For 6 crystals that contain tellurium I calculated the formation energy, minimum optical phonon frequency, mean nearest-neighbour distance and maximum zone-centre phonon frequency without LO shift with PBE+D3 in CP2K 2026.2. The results are in the table that follows.

```
crystal           formation energy (eV/atom)  min. optical phonon at Γ (cm⁻¹)  mean nearest-neighbour distance (Å)  max. phonon at Γ, no LO shift (cm⁻¹)
ZnHgTeSe (R3m)                       -0.3467                           -45.46                                 2.61                                   175
Zn3HgTe4 (P3m1)                      -0.3354                           -46.17                                 2.68                                   220
Sn2TeSeS2 (P3m1)                     -0.2764                            22.99                                 2.72                                   298
ZnHg2Te3 (I-4m2)                     -0.3063                            14.85                                 2.76                                   171
Sb2TeSe2 (R-3m)                      -0.1812                            56.39                                 2.91                                   188
Bi2Te3 (R-3m)                        -0.2599                            40.28                                 3.13                                   140
```

Sb2TeSe2 has the highest formation energy in the table, at -0.1812 eV/atom, and ZnHgTeSe the lowest formation energy, at -0.3467 eV/atom. I see a tendency for the formation energy to follow the minimum optical phonon frequency: where the minimum optical phonon frequency is higher, the formation energy is mostly higher too. An example against the trend: ZnHgTeSe has a higher minimum optical phonon frequency than Zn3HgTe4, -45.46 cm⁻¹ compared with -46.17 cm⁻¹, and still a lower formation energy, -0.3467 eV/atom compared with -0.3354 eV/atom. I split the table into the 3 crystals that contain zinc and the remainder. The mean formation energy is -0.3295 eV/atom in the first group and -0.2392 eV/atom in the second.

Negative entries in the phonon table are imaginary frequencies, not real negative ones. I read each of them as a sign that the structure is unstable in this form.